Included here are 12 crystals that contain boron, each with its formation energy, band gap and volume per atom. The calculations were carried out in CP2K at the PBE+D3(BJ) level. As is usual for PBE+D3(BJ), the calculated band gaps here are likely to be smaller than measured values.

```
crystal         structure  formation energy (eV/atom)  band gap (eV)  volume per atom (Å³)
BPO4                 I222                      -2.021          6.010                 11.83
BN            zinc blende                      -1.340          4.497                  5.88
SrAl2B2S7             R32                      -0.952          2.400                 26.44
SrAl2B2Se7            R32                      -0.505          1.836                 30.99
BP               wurtzite                      -0.497          1.068                 11.42
AlB5P3N3               C2                      -0.355          1.234                 14.50
Al4B4P7N               Cm                      -0.224          0.000                 14.44
Ga2InB2P5           I-4m2                      -0.137          0.427                 17.27
MgB2H8              P-3m1                      -0.095          4.607                  9.04
Al3GaB4As4N4        P-6m2                      -0.072          0.000                 15.13
InBSbN                R3m                       0.100          0.000                 17.48
BP                WC type                       0.795          0.000                 10.01
```

There is a broad tendency for a higher formation energy to go with a smaller band gap. The trend does not hold for MgB2H8 and BP (wurtzite). Although MgB2H8 has the higher formation energy of the two (-0.095 eV/atom versus -0.497 eV/atom), its band gap of 4.607 eV is larger than that of BP (wurtzite) (1.068 eV).